**Elastic constant C11 and Debye temperature calculated for crystals of space group F-43m that contain oxygen**

Using the unnamed code with r2SCAN, we computed the elastic constant C11 and Debye temperature of 9 crystals of space group F-43m that contain oxygen, and the table reports the results.

| crystal | C11 (GPa) | elastic Debye temperature (K) |
|---|---|---|
| Mg4SiGeO8 | 317.20 | 840 |
| Mg4TiSiO8 | 290.94 | 812 |
| Mg4SiSnO8 | 255.40 | 687 |
| Mg4HfSiO8 | 245.55 | 598 |
| SiGeO4 | 171.01 | 535 |
| TiSiO4 | 145.91 | 471 |
| ZrSiO4 | 128.89 | 366 |
| CsLiMoO4 | 47.07 | 244 |
| CsLiWO4 | 47.95 | 219 |

The Debye temperature ranges from 219 K for CsLiWO4 to 840 K for Mg4SiGeO8. In general, the Debye temperature is higher where the elastic constant C11 is higher, with some exceptions.

An example that departs from the trend is CsLiWO4. Its elastic constant C11 of 47.95 GPa lies above the 47.07 GPa of CsLiMoO4, yet its Debye temperature is lower: 219 K against 244 K. Averaged over the 4 crystals that contain magnesium, the Debye temperature is 734 K. For the remaining crystals, the average is 367 K.

Calculations of this kind do not show whether all of these crystals can be made, and some of them exist only on paper.